# Computed mean nearest-neighbour distance and longitudinal speed of sound of selected crystals that contain silicon

The table lists the mean nearest-neighbour distance and longitudinal speed of sound of 8 crystals that contain silicon, calculated with GFN1-xTB in tblite. Mean atomic masses were determined from the formulas and are not computed results.

```
crystal          mean nearest-neighbour distance (Å)  mean atomic mass (u)  longitudinal speed of sound (km/s)
Si2Ge3Sn (Cm)                                   2.47                 65.46                                 5.1
Si10GeSn5 (P2)                                  2.46                 59.19                                 5.0
SiGe5C2 (P-42m)                                 2.22                 51.91                                 5.8
Si3Sn (Cmcm)                                    2.43                 50.74                                 5.9
Si4GeSn (C222)                                  2.45                 50.61                                 6.0
Si5Sn (P2/m)                                    2.43                 43.19                                 6.5
Si4Ge3C (P-43m)                                 2.20                 42.78                                 6.7
Si7Sn (I-42m)                                   2.43                 39.41                                 7.0
```

- With 7.0 km/s, Si7Sn shows the highest longitudinal speed of sound of the crystals listed, whereas Si10GeSn5 shows the lowest longitudinal speed of sound, 5.0 km/s.
- A higher longitudinal speed of sound generally goes with a lower mean atomic mass in this set.
- Comparing Si2Ge3Sn with Si10GeSn5 gives a counterexample. The longitudinal speed of sound of Si2Ge3Sn (5.1 km/s) exceeds that of Si10GeSn5 (5.0 km/s), while the mean atomic mass of Si2Ge3Sn (65.46 u) is higher than that of Si10GeSn5 (59.19 u).
- Averaged over the 5 crystals that contain germanium, the longitudinal speed of sound is 5.7 km/s. For the remaining crystals, the mean is 6.5 km/s.